# Densities of states near the Fermi level across crystals of space group Pm-3m that contain nitrogen

What follows are the calculated densities of states near the Fermi level of 8 crystals of space group Pm-3m that contain nitrogen. The method was PBE, and the program was CP2K 2026.2. The atomic positions and cells come from an earlier relaxation with PBEsol. No calculation was needed for the mean atomic mass. The chemical formula fixes it.

| crystal | mean atomic mass (u) | DOS within 0.2 eV of the Fermi level (states/eV per atom) |
|---|---|---|
| Mn3AlN | 41.16 | 0.627 |
| V4N | 43.55 | 1.234 |
| Zr3CrN4 | 47.71 | 0.317 |
| YTi3N | 49.30 | 1.157 |
| GaCo3N | 52.11 | 0.524 |
| Zr3HfN4 | 63.52 | 0.316 |
| Nb4N | 77.13 | 0.947 |
| Ta4N | 147.56 | 0.651 |

Of all the crystals here, V4N has the highest density of states near the Fermi level, at 1.234 states/eV per atom. Zr3HfN4 has the lowest, at 0.316 states/eV per atom. For this set of crystals, the density of states near the Fermi level does not track the mean atomic mass. The series V4N 1.234 states/eV per atom, Nb4N 0.947 states/eV per atom, Ta4N 0.651 states/eV per atom swaps one element for the next one down its group. Each swap lowers the density of states near the Fermi level.